## Calculated layer spacing and band gap of sheets that contain bismuth

LDA calculations in CP2K 2026.2 give the layer spacing and band gap of the 19 sheets that contain bismuth listed here.

| crystal | form | layer spacing (Å) | band gap (eV) |
|---|---|---|---|
| GeBi2Te4 | parallel, Te over a deeper Te | 13.7098 | 0.000 |
| MnBiSbTe4 | 2 layers | 13.3709 | 0.347 |
| GeBi2Te2Se2 | 2 layers | 13.2505 | 0.000 |
| GeBi2Te2S2 | 2 layers | 12.9018 | 0.000 |
| MnBi2Te2S2 | 2 layers | 12.6597 | 0.000 |
| Bi2Te3 | turned 180°, Te over Te | 11.3129 | 0.712 |
| Bi5SbTe9 | 2 layers | 10.0787 | 0.479 |
| BiSbTe3 | 3 layers | 9.9959 | 0.313 |
| Bi2Sb2Te5Se | 2 layers | 9.9177 | 0.422 |
| Bi2Te2Se | 2 layers | 9.9127 | 0.489 |
| BiSbTe2S | 2 layers | 9.5551 | 0.362 |
| Bi2TeSe2 | 2 layers | 9.5012 | 0.619 |
| BiSb3Te3S3 | 2 layers | 9.4801 | 0.235 |
| Bi2Sb4Te3Se6 | 2 layers | 9.4631 | 0.422 |
| Bi4Se5S | 2 layers | 9.2845 | 0.443 |
| YBiSe2S | 3 layers | 9.2767 | 0.000 |
| AlBiS3 | 3 layers | 9.2187 | 0.000 |
| Bi2Se2S | 2 layers | 9.2152 | 0.460 |
| NiBBiN | 2 layers | 7.7925 | 0.000 |

The band gap does not follow the layer spacing in any clear way here. Averaged over the 3 crystals that contain germanium, the band gap is 0.000 eV, against 0.331 eV for the others.